Volume per atom, longitudinal speed of sound, Poisson's ratio and Young's modulus of crystals of four elements: Calculated Values

For 17 crystals of four elements, the volume per atom, longitudinal speed of sound, Poisson's ratio and Young's modulus were calculated with SevenNet-l3i5 using SevenNet 0.13.0, and the table gives the results.

| crystal | structure | volume per atom (Å³) | longitudinal speed of sound (km/s) | Poisson's ratio | Young's modulus (GPa) |
|---|---|---|---|---|---|
| Cu2HgSiTe4 | Pmn2_1 | 28.83 | 3.275 | 0.33 | 45.1 |
| GaInTeSe | P2/m | 27.05 | 3.053 | 0.28 | 43.5 |
| LiInSeS | I2_12_12_1 | 25.24 | 3.708 | 0.29 | 39.9 |
| Ba2ZrPbO6 | Fm-3m | 15.89 | 5.710 | 0.28 | 177.9 |
| WMoSi2Ge2 | Cm | 14.52 | 5.871 | 0.32 | 221.2 |
| Hf2Co4SiGe3 | Amm2 | 14.31 | 4.736 | 0.39 | 110.2 |
| CoNiRuSi6 | I4mm | 13.70 | 6.414 | 0.41 | 89.3 |
| LaTi2TaO8 | I-4m2 | 13.40 | 5.851 | 0.41 | 79.1 |
| ScGaBi2O6 | R3 | 13.19 | 4.579 | 0.30 | 124.5 |
| YScGa4N6 | Cm | 13.12 | 6.595 | 0.33 | 155.6 |
| Sr2CaRu3O9 | P4/mmm | 12.47 | 6.143 | 0.34 | 141.2 |
| Sc2AlBiO6 | R3 | 11.89 | 6.308 | 0.29 | 178.2 |
| Nb2WCN2 | Pm | 11.63 | 6.205 | 0.37 | 210.0 |
| SiGePb2O8 | C2/m | 11.62 | 5.706 | 0.28 | 195.4 |
| ZrHf6TiN8 | Cm | 11.58 | 6.142 | 0.30 | 336.2 |
| HfTiV2O8 | Immm | 10.98 | 7.707 | 0.32 | 237.5 |
| HfSi2SnO8 | P-1 | 10.15 | 7.473 | 0.26 | 299.9 |

- Where the Young's modulus is higher, the volume per atom is usually smaller.
- The tendency fails for WMoSi2Ge2 and Sr2CaRu3O9. Although WMoSi2Ge2 has the higher Young's modulus, 221.2 GPa against 141.2 GPa, its volume per atom of 14.52 Å³ is larger than the 12.47 Å³ of Sr2CaRu3O9.
- Likewise, the Young's modulus of Ba2ZrPbO6 is higher than that of LaTi2TaO8, 177.9 GPa against 79.1 GPa, yet the volume per atom of Ba2ZrPbO6 is larger, 15.89 Å³ against 13.40 Å³.
- Of the crystals listed, 8 contain oxygen. Their mean volume per atom is 12.45 Å³, while that of the others is 17.78 Å³.
- At 28.83 Å³, the volume per atom of Cu2HgSiTe4 is the largest in the set, and at 10.15 Å³, that of HfSi2SnO8 is the smallest.